**Table of density of states near the Fermi level and density for crystals of space group I4mm**

The table holds calculated density of states near the Fermi level and density. It covers 13 crystals of space group I4mm. The method is LDA, and the program is SIESTA 5.4.2.

```
crystal,DOS within 0.2 eV of the Fermi level (states/eV per atom),density (g/cm³)
BaCo2AsP,0.9,6.888
TaVSe5,0.6,4.167
TaVS5,0.6,3.075
In2NiBi2,0.5,10.034
CuSnO2,0.5,5.880
In2AgBi2,0.5,10.015
TaNbSe5,0.5,4.144
KCo2SbAs,0.4,5.995
VWO5,0.3,4.621
NbWO5,0.3,4.697
Cd4SnTe2S3,0.2,6.714
MgCd4Te2S3,0.1,6.262
Cd4GeTe2S3,0.1,6.423
```

The density ranges from 3.075 g/cm³ for TaVS5 to 10.034 g/cm³ for In2NiBi2. Sorting by density gives no clear order in density of states near the Fermi level. The mean density is 3.795 g/cm³ for the 3 crystals that contain tantalum. For the remaining crystals it is 6.753 g/cm³. Whether all of these crystals can be made is not shown by these calculations. Some have never been made.